Point defects in crystals that contain platinum and their calculated distance to the site's neighbours and density of states near the Fermi level

For 12 point defects in crystals that contain platinum, the distance to the site's neighbours and density of states near the Fermi level listed in the table are results of calculations carried out with VASP at the PBEsol level.

| crystal | crystal structure | defect | mean distance to neighbours (Å) | DOS within 0.4 eV of the Fermi level (states/eV per atom) |
|---|---|---|---|---|
| PtRuO4 | Cmmm | N-doped, cell of 24 atoms | 1.9121 | 0.525 |
| NiPtSi | half-Heusler | Pd-doped, cell of 24 atoms | 2.3785 | 0.443 |
| Pt2Si | I4/mmm | Al-doped, cell of 24 atoms | 2.5015 | 0.283 |
| Pt2MoSi3 | Pmc2_1 | Zn-doped, cell of 24 atoms | 2.6226 | 0.216 |
| NiPt3Si4 | Pm | 25% As | 2.6399 | 0.336 |
| PtSi | Pnma | 6.25% Pd | 2.6564 | 0.240 |
| Co5PdPt4 | P4/mmm | 25% Au | 2.6878 | 1.230 |
| PdPtSi | I-4m2 | Au-doped, +3% biaxial strain in the (001) plane, cell of 24 atoms | 2.7311 | 0.379 |
| Pt | fcc | 12.5% Ni | 2.7400 | 1.430 |
| Ga3Pt5 | Cmmm | Si-doped, cell of 32 atoms | 2.7419 | 0.315 |
| Pt7Sb | Fm-3m | 25% In | 2.8022 | 0.979 |
| Pt3Sn | Cmmm | Bi-doped, −1.5% biaxial strain in the (110) plane, cell of 32 atoms | 2.8749 | 0.369 |

Across the table, the distance to the site's neighbours and the density of states near the Fermi level appear largely unrelated. With almost matching distances to the site's neighbours of 2.7311 Å and 2.7400 Å, Au-doped PdPtSi and Pt with 12.5% Ni nonetheless differ distinctly in density of states near the Fermi level (0.379 states/eV per atom versus 1.430 states/eV per atom). The distance to the site's neighbours spans the range from 1.9121 Å for N-doped PtRuO4 to 2.8749 Å for Bi-doped Pt3Sn.